### Calculated volume per atom, bulk modulus, Young's modulus and Poisson's ratio for crystals that contain tellurium

Each row is one of 11 crystals that contain tellurium. The columns give the volume per atom, bulk modulus, Young's modulus and Poisson's ratio. These are calculated values, obtained with PBEsol+D3(BJ) in SIESTA.

```
crystal             volume per atom (Å³)  bulk modulus (GPa)  Young's modulus (GPa)  Poisson's ratio
MgCdTe2 (P-4m2)                    33.14                  41                   29.5            0.379
HgTe (wurtzite)                    33.78                  52                   29.8            0.404
Na5Li3Te4 (P-43m)                  26.98                  25                   30.6            0.296
Cd2HgTe3 (P3m1)                    32.67                  50                   34.8            0.384
HgTe (zinc blende)                 34.33                  54                   37.2            0.385
ZnTe (wurtzite)                    27.84                  54                   53.2            0.337
Zn4Te2SeS (P-42m)                  24.17                  58                   60.8            0.326
Ga4TeSeS2 (P3m1)                   23.12                  40                   64.0            0.235
Zn5Te2S3 (I-4m2)                   22.41                  67                   65.7            0.335
Zn4TeSeS2 (P-42m)                  21.99                  71                   72.2            0.330
Ca4Te3Se (Pm-3m)                   28.66                  49                   76.3            0.240
```

The volume per atom is largest for HgTe (zinc blende) and smallest for Zn4TeSeS2. The values are 34.33 Å³ and 21.99 Å³. Sorting by volume per atom roughly sorts by Poisson's ratio too. Crystals with a larger volume per atom mostly have a higher Poisson's ratio. Ca4Te3Se is an exception. Its volume per atom is larger than that of Zn5Te2S3 (28.66 Å³ against 22.41 Å³). Yet its Poisson's ratio is lower: 0.240 against 0.335.